# Density of states near the Fermi level and distance to the site's neighbours of fluorine-doped crystals

The values below are calculated with PBEsol in Quantum ESPRESSO and cover the density of states near the Fermi level and distance to the site's neighbours of 10 fluorine-doped crystals.

\begin{tabular}{lrrrr}
\hline
crystal & crystal structure & defect & DOS within 0.4 eV of the Fermi level (states/eV per atom) & mean distance to neighbours (Å) \\
\hline
TiTaC2 & R-3m & F-doped, cell of 28 atoms & 0.296 & 2.36 \\
IrO2 & Pa-3 & F-doped, cell of 24 atoms & 0.590 & 2.08 \\
RuO2 & P4\_2/mnm & F-doped, cell of 24 atoms & 0.658 & 2.08 \\
CdO & rock salt & F-doped, cell of 32 atoms & 0.037 & 2.44 \\
NbRuO4 & Cmmm & F-doped, cell of 24 atoms & 0.567 & 2.24 \\
Zr2Ti2CN3 & R-3m & F-doped, cell of 32 atoms & 0.333 & 2.35 \\
TiN & rock salt & F-doped, cell of 32 atoms & 0.402 & 2.30 \\
HfTaC2 & P4/mmm & F-doped, cell of 32 atoms & 0.284 & 2.45 \\
TaNb3N4 & P-6m2 & F-doped, cell of 32 atoms & 0.261 & 2.30 \\
ZrTiCN & R3m & F-doped, cell of 28 atoms & 0.301 & 2.37 \\
\hline
\end{tabular}

With 0.658 states/eV per atom, F-doped RuO2 tops the table in density of states near the Fermi level, and F-doped CdO comes last with 0.037 states/eV per atom. The data show a broad trend in which the distance to the site's neighbours is smaller where the density of states near the Fermi level is higher. The tendency does not hold for F-doped ZrTiCN and F-doped TaNb3N4. With a density of states near the Fermi level of 0.301 states/eV per atom, F-doped ZrTiCN exceeds F-doped TaNb3N4 (0.261 states/eV per atom) in this respect, but its distance to the site's neighbours of 2.37 Å is larger than that of F-doped TaNb3N4, which is 2.30 Å.